# Calculated density and lattice parameter a for crystals of space group P3m1 that contain hydrogen

We take 10 crystals of space group P3m1 that contain hydrogen and compare their density and lattice parameter a, calculated with LDA using GPAW. No calculation is needed for the mean atomic mass, since the formula fixes it.

\begin{tabular}{lrrr}
\hline
crystal & density (g/cm³) & a (Å) & mean atomic mass (u) \\
\hline
AlH2N & 1.93 & 3.119 & 10.75 \\
CaAlSiH & 2.46 & 4.094 & 24.04 \\
CaGeBH & 4.09 & 3.629 & 31.13 \\
SrAlSiH & 3.34 & 4.176 & 35.92 \\
CaGaGeH & 4.63 & 4.073 & 45.86 \\
SrAlGeH & 4.29 & 4.199 & 47.06 \\
BaAlSiH & 4.04 & 4.275 & 48.35 \\
SrGaGeH & 5.31 & 4.170 & 57.75 \\
BaAlGeH & 4.89 & 4.302 & 59.49 \\
BaGaGeH & 5.82 & 4.284 & 70.17 \\
\hline
\end{tabular}

The largest lattice parameter a belongs to BaAlGeH, at 4.302 Å, and the smallest lattice parameter a to AlH2N, at 3.119 Å. Sort by lattice parameter a and the mean atomic mass mostly climbs along, though a few crystals step out of line. The trend fails for SrAlGeH and SrGaGeH. SrAlGeH leads in lattice parameter a, 4.199 Å to 4.170 Å, and yet its mean atomic mass of 47.06 u is lower than the 57.75 u of SrGaGeH. Averaged over the 3 crystals that contain barium, the lattice parameter a is 4.287 Å, against 3.923 Å for the rest.